Density and mean nearest-neighbour distance of crystals that contain gallium

We calculate the density and mean nearest-neighbour distance of 10 crystals that contain gallium with PBE in VASP and collect the values in the table below. The mean atomic mass does not come from the calculations. It follows from the formula.

```json
[
  {"crystal": "NbAl2Ga", "structure": "I-4m2", "density (g/cm³)": 5.7, "mean atomic mass (u)": 54, "mean nearest-neighbour distance (Å)": 2.71},
  {"crystal": "AlGa2InAs4", "structure": "P-42m", "density (g/cm³)": 4.8, "mean atomic mass (u)": 73, "mean nearest-neighbour distance (Å)": 2.52},
  {"crystal": "Ga4AsN3", "structure": "P-43m", "density (g/cm³)": 5.7, "mean atomic mass (u)": 49, "mean nearest-neighbour distance (Å)": 2.08},
  {"crystal": "GaIn5N6", "structure": "Cm", "density (g/cm³)": 6.6, "mean atomic mass (u)": 61, "mean nearest-neighbour distance (Å)": 2.11},
  {"crystal": "GaSb2", "structure": "Pa-3", "density (g/cm³)": 6.4, "mean atomic mass (u)": 104, "mean nearest-neighbour distance (Å)": 2.86},
  {"crystal": "Ga3SbN2", "structure": "P3m1", "density (g/cm³)": 5.9, "mean atomic mass (u)": 60, "mean nearest-neighbour distance (Å)": 2.10},
  {"crystal": "Ga5As2N3", "structure": "R3m", "density (g/cm³)": 5.6, "mean atomic mass (u)": 54, "mean nearest-neighbour distance (Å)": 2.09},
  {"crystal": "AlGa2BSb4", "structure": "Pm", "density (g/cm³)": 5.1, "mean atomic mass (u)": 83, "mean nearest-neighbour distance (Å)": 2.50},
  {"crystal": "Ga4AsPN2", "structure": "Pmm2", "density (g/cm³)": 5.2, "mean atomic mass (u)": 52, "mean nearest-neighbour distance (Å)": 2.15},
  {"crystal": "Ga3In3As2N4", "structure": "P3m1", "density (g/cm³)": 6.0, "mean atomic mass (u)": 63, "mean nearest-neighbour distance (Å)": 2.20}
]
```

Knowing the mean atomic mass tells us little about the density here. The density ranges from 4.8 g/cm³ for AlGa2InAs4 to 6.6 g/cm³ for GaIn5N6. Compared with measurement, PBE usually overestimates volumes slightly. The densities are then slightly too low.